# Films with (11-20) faces and their calculated surface energy and mean nearest-neighbour distance

Here we collect 15 films with (11-20) faces together with their surface energy and mean nearest-neighbour distance. Every value was calculated with PET-OMat-S, using UPET 0.3.1.

```
crystal           crystal structure    film  surface energy (J/m²)  mean nearest-neighbour distance (Å)
Pb3SeS2(11-20)                P-3m1   6.3 Å                   0.53                                2.785
Y2CoAgBi2(11-20)                R3m   7.0 Å                   0.85                                2.737
CuAuSn2(11-20)                P-3m1   8.6 Å                   0.69                                2.671
PdPt(11-20)                    R-3m   5.6 Å                   1.80                                2.625
FePd(11-20)                    R-3m   8.2 Å                   1.74                                2.563
InNiCu(11-20)                  P3m1   4.3 Å                   0.99                                2.562
Co2RhRu2(11-20)                 R3m   6.5 Å                   2.45                                2.481
Zn4TeS3(11-20)                 P3m1   3.9 Å                   0.18                                2.312
CoNiMoSi3(11-20)                R3m   5.7 Å                   1.81                                2.309
FePtSi4(11-20)                 R-3m   3.8 Å                   1.34                                2.299
Ta2GaC(11-20)              P6_3/mmc   4.6 Å                   2.47                                2.257
KBiO3(11-20)                   R-3c  12.1 Å                   0.63                                2.222
TiWCN(11-20)                   P3m1   7.3 Å                   2.92                                2.075
AlGaPN(11-20)                  P3m1   8.7 Å                   0.37                                2.046
CoAs2O6(11-20)                P-31m   4.8 Å                   0.97                                1.798
```

The mean nearest-neighbour distance ranges from 1.798 Å for CoAs2O6(11-20) up to 2.785 Å for Pb3SeS2(11-20). For these crystals, the mean nearest-neighbour distance does not rise or fall in any regular way with the surface energy.